## Crystals of space group P2_1/m that contain nitrogen, calculated shear modulus and lattice parameter b

For 11 crystals of space group P2_1/m that contain nitrogen, shear modulus and lattice parameter b were calculated with PBEsol using the unnamed plane-wave code. The results are tabulated below.

```
crystal    shear modulus (GPa)  b (Å)
Ba2ZnAsN                 24.22   4.15
Sn3P2N2                  33.26   3.90
GeSn2N4                  41.05   3.31
Th2BrN2Cl                44.35   4.06
SiSn2N4                  44.79   3.23
Ge2SnN4                  54.48   3.19
SiGeSnN4                 60.36   3.12
Si3P2N2                  60.54   3.47
Nb4CN                   119.64   3.11
YSc2N3                  144.93   3.25
Sc2AlN3                 155.67   3.07
```

In most cases, the lattice parameter b decreases as the shear modulus increases. Against this tendency, Si3P2N2 has a higher shear modulus than SiSn2N4 (60.54 GPa against 44.79 GPa) and still a larger lattice parameter b (3.47 Å against 3.23 Å). The 5 crystals that contain tin have a mean shear modulus of 46.79 GPa, the others one of 91.56 GPa. The shear modulus ranges from 24.22 GPa for Ba2ZnAsN to 155.67 GPa for Sc2AlN3. With almost equal shear modulus, 44.35 GPa for Th2BrN2Cl and 44.79 GPa for SiSn2N4, the two differ clearly in lattice parameter b: 4.06 Å against 3.23 Å.